Density of states near the Fermi level, mean nearest-neighbour distance, work function and surface energy of films with (101) faces

The table lists density of states near the Fermi level, mean nearest-neighbour distance, work function and surface energy for 16 films with (101) faces, calculated with PBEsol in the unnamed code.

| crystal | crystal structure | film | DOS within 0.2 eV of the Fermi level (states/eV per atom) | mean nearest-neighbour distance (Å) | work function (eV) | surface energy (J/m²) |
|---|---|---|---|---|---|---|
| Y2BiO2(101) | I4/mmm | 7.4 Å | 0.23 | 2.37 | 2.772 | 1.01 |
| Ti2Pd(101) | I4/mmm | 14.7 Å | 0.92 | 2.66 | 3.353 | 2.24 |
| Th2Ag(101) | I4/mcm | 6.8 Å | 1.51 | 3.05 | 3.388 | 1.38 |
| Sc3AlCu2(101) | P4/mmm | 12.3 Å | 0.89 | 2.71 | 3.631 | 1.74 |
| Ti4AlRu5(101) | P4/mmm | 11.9 Å | 0.42 | 2.51 | 3.692 | 3.21 |
| Ti4NbRu5(101) | P4/m | 8.4 Å | 0.78 | 2.51 | 3.821 | 3.06 |
| Ta3WMo2(101) | P4/mmm | 9.1 Å | 0.85 | 2.68 | 3.929 | 3.47 |
| BaMn2P2(101) | I4/mmm | 7.2 Å | 0.79 | 2.42 | 3.949 | 1.39 |
| V4W3(101) | I4/mmm | 9.1 Å | 1.06 | 2.53 | 4.087 | 3.53 |
| Ta5W4Mo(101) | P4/mmm | 12.6 Å | 0.72 | 2.70 | 4.098 | 3.70 |
| W2B(101) | I4/mcm | 3.6 Å | 0.70 | 2.16 | 4.162 | 3.57 |
| KFe2As2(101) | I4/mmm | 3.6 Å | 0.62 | 2.50 | 4.359 | 1.02 |
| VMo4Si2Ge(101) | I4/mcm | 10.8 Å | 0.82 | 2.51 | 4.440 | 2.41 |
| VO2(101) | rutile | 7.2 Å | 0.32 | 1.76 | 4.829 | 1.09 |
| WGe2(101) | I4/mmm | 12.3 Å | 0.40 | 2.64 | 4.843 | 1.70 |
| PdPt(101) | P4/mmm | 11.2 Å | 1.93 | 2.73 | 5.573 | 1.78 |

Of all entries, Th2Ag(101) has the largest mean nearest-neighbour distance, 3.05 Å, and VO2(101) the smallest, 1.76 Å. In general, where the density of states near the Fermi level is higher, the mean nearest-neighbour distance is larger too. The tendency does not hold for BaMn2P2(101) compared with WGe2(101). Although the density of states near the Fermi level of BaMn2P2(101) is higher (0.79 states/eV per atom against 0.40 states/eV per atom), its mean nearest-neighbour distance, 2.42 Å, is smaller than the 2.64 Å of WGe2(101).